Transverse speed of sound and bulk modulus of crystals of three elements

The table below lists the transverse speed of sound and bulk modulus of 9 crystals of three elements, all calculated with MACE-MPA-0 in MACE.

```json
[
  {"crystal": "ThLaZn4", "structure": "Pmma", "transverse speed of sound (km/s)": 1.899, "bulk modulus (GPa)": 52.39},
  {"crystal": "IrRu3Se8", "structure": "R-3", "transverse speed of sound (km/s)": 3.460, "bulk modulus (GPa)": 172.91},
  {"crystal": "TaAlO4", "structure": "C2/m", "transverse speed of sound (km/s)": 3.525, "bulk modulus (GPa)": 172.24},
  {"crystal": "PdPt5Sn8", "structure": "P2/m", "transverse speed of sound (km/s)": 1.582, "bulk modulus (GPa)": 98.01},
  {"crystal": "Yb4SO3", "structure": "Pm-3m", "transverse speed of sound (km/s)": 2.153, "bulk modulus (GPa)": 101.83},
  {"crystal": "Ir8Si7Ge", "structure": "Cm", "transverse speed of sound (km/s)": 2.647, "bulk modulus (GPa)": 192.83},
  {"crystal": "NbCrO4", "structure": "Cmmm", "transverse speed of sound (km/s)": 4.211, "bulk modulus (GPa)": 210.30},
  {"crystal": "ZrTi3N4", "structure": "Pm-3m", "transverse speed of sound (km/s)": 4.796, "bulk modulus (GPa)": 247.71},
  {"crystal": "TiNi2W", "structure": "P4/mmm", "transverse speed of sound (km/s)": 2.544, "bulk modulus (GPa)": 196.56}
]
```

- As a rough guide, the crystals whose transverse speed of sound is higher are mostly also the ones whose bulk modulus is higher.
- An example that does not fit is TaAlO4, whose transverse speed of sound of 3.525 km/s is higher than the 2.544 km/s of TiNi2W, while its bulk modulus, at 172.24 GPa, is lower than the 196.56 GPa of TiNi2W.
- Of the crystals in the table, ZrTi3N4 has the highest bulk modulus (247.71 GPa) and ThLaZn4 the lowest bulk modulus (52.39 GPa).